# Computed net spin moment per atom and volume per atom for a set of crystals that contain lead

For 11 crystals that contain lead, the net spin moment per atom and volume per atom were calculated with PBE, using VASP. The results are given in the table below. The mean atomic mass is taken from the formula of each crystal and was not calculated.

| crystal | structure | mean atomic mass (u) | net moment per atom (μB) | volume per atom (Å³) |
|---|---|---|---|---|
| Ni3SnPb | R-3m | 100 | 0.000 | 16.5 |
| V3Pd5Pb2 | R-3m | 110 | 0.017 | 17.1 |
| Co2PbCO | Fmmm | 71 | 0.044 | 15.5 |
| ZrTi2PbO6 | R32 | 49 | 0.191 | 12.1 |
| RuSnPb2O6 | I4/m | 73 | 0.203 | 13.4 |
| Cs4Ni6AuPb2 | R-3m | 115 | 0.287 | 28.0 |
| CoPbSO | Cmcm | 79 | 0.750 | 17.9 |
| Fe6Sn3PbC | P6_3/mmc | 83 | 0.994 | 15.5 |
| Fe3SnPb | R-3m | 99 | 1.281 | 17.1 |
| MnHgPb | P-43m | 154 | 1.368 | 24.5 |
| LaCrPb | P6_3/mmc | 133 | 1.374 | 27.4 |

In most cases, a higher mean atomic mass goes together with a larger volume per atom. Comparing Ni3SnPb with CoPbSO shows an exception. The mean atomic mass of Ni3SnPb is higher (100 u against 79 u), while its volume per atom is smaller (16.5 Å³ against 17.9 Å³). MnHgPb and Cs4Ni6AuPb2 likewise go against the tendency. With a mean atomic mass of 154 u, MnHgPb is above Cs4Ni6AuPb2 at 115 u. Even so, the volume per atom of MnHgPb is smaller: 24.5 Å³ against 28.0 Å³. The 4 crystals that contain oxygen have a mean volume per atom of 14.7 Å³. For the others, the mean is 20.9 Å³.